**Mean nearest-neighbour distance and band gap of crystals of space group Cmc2_1 that contain nitrogen**

Listed below are 10 crystals of space group Cmc2_1 that contain nitrogen together with their mean nearest-neighbour distance and band gap. The values come from PBEsol calculations performed in the unnamed code.

```
crystal  mean nearest-neighbour distance (Å)  band gap (eV)
In3P2N                                 2.296            0.3
In3AsN2                                2.247            0.0
VMo2N3                                 2.089            0.0
Mg2SbN3                                2.010            1.4
Ga2InN3                                1.982            1.0
Hf2N2O                                 1.973            3.3
AlGa2N3                                1.908            2.6
LiGe2N3                                1.866            2.9
B3P2N                                  1.708            1.6
HC2N3                                  1.315            4.3
```

A larger band gap usually goes with a smaller mean nearest-neighbour distance in this table. One departure concerns Hf2N2O and B3P2N. The band gap is 3.3 eV for Hf2N2O and 1.6 eV for B3P2N, while the mean nearest-neighbour distance is 1.973 Å and 1.708 Å respectively, so the mean nearest-neighbour distance of Hf2N2O is larger despite the larger band gap. For the 3 entries that contain indium, the band gap averages 0.4 eV. The corresponding mean for the other entries is 2.3 eV. It is known that PBEsol usually gives band gaps smaller than those measured.